## Results for crystals that contain potassium: transverse speed of sound, bulk modulus, longitudinal speed of sound and formation energy

The table lists the transverse speed of sound, bulk modulus, longitudinal speed of sound and formation energy of 7 crystals that contain potassium, calculated with PBEsol in the unnamed plane-wave code.

```
crystal            transverse speed of sound (km/s)  bulk modulus (GPa)  longitudinal speed of sound (km/s)  formation energy (eV/atom)
K2Na3I5 (I4/mmm)                                1.5                14.3                                 2.6                     -1.4850
K2AlInTe4 (I-42m)                               1.6                20.1                                 2.8                     -0.7181
K4I2BrCl (I4/mmm)                               1.6                16.6                                 2.9                     -1.6966
KAg2Cl3 (Immm)                                  1.2                35.2                                 3.2                     -0.9248
K3NaS2O8 (P-3m1)                                2.8                34.5                                 4.8                     -1.9483
KLaMoO4 (P4/nmm)                                2.8                98.3                                 5.3                     -2.4245
RbKNb2O6 (R3m)                                  2.8               117.3                                 5.7                     -2.5657
```

As a tendency, crystals whose longitudinal speed of sound is higher have a lower formation energy. A counterexample is K2AlInTe4, whose longitudinal speed of sound of 2.8 km/s is higher than the 2.6 km/s of K2Na3I5, while its formation energy, -0.7181 eV/atom, is higher than the -1.4850 eV/atom found for K2Na3I5.